## Calculated formation energy and density of states near the Fermi level of crystals of space group C222

The following 16 crystals of space group C222 are listed with their formation energy and density of states near the Fermi level, as calculated with PBEsol in the program VASP.

| crystal | formation energy (eV/atom) | DOS within 0.2 eV of the Fermi level (states/eV per atom) |
|---|---|---|
| In4AuPdSb4 | -0.13 | 0.455 |
| AuPdBi8 | -0.05 | 0.581 |
| Ta2NbAl6 | -0.07 | 0.721 |
| NiCu2Ir2Ru3 | 0.17 | 1.201 |
| Si5Pb3 | 0.28 | 0.433 |
| AuPdPb4Sb4 | -0.05 | 0.480 |
| AuPdSn4Sb4 | -0.11 | 0.477 |
| Ti2MoSi6 | -0.65 | 0.290 |
| Zr2TaGe6 | -0.53 | 0.305 |
| Hf2TiSi6 | -0.60 | 0.382 |
| Ti2WSi6 | -0.61 | 0.278 |
| Pd2SiGe | -0.30 | 0.363 |
| PdPtSn8 | -0.31 | 0.347 |
| Ti2Al4W3 | 0.03 | 0.771 |
| SiGePb2 | 0.38 | 0.484 |
| Al4Ni2W3 | 0.09 | 0.740 |

There is a tendency for a higher formation energy to go with a higher density of states near the Fermi level. The trend does not hold everywhere. Compared with Ta2NbAl6, Si5Pb3 has a higher formation energy (0.28 eV/atom against -0.07 eV/atom), but its density of states near the Fermi level is lower (0.433 states/eV per atom against 0.721 states/eV per atom). Grouping the table shows a mean density of states near the Fermi level of 0.744 states/eV per atom among the 3 crystals that contain aluminium and of 0.467 states/eV per atom among the remainder.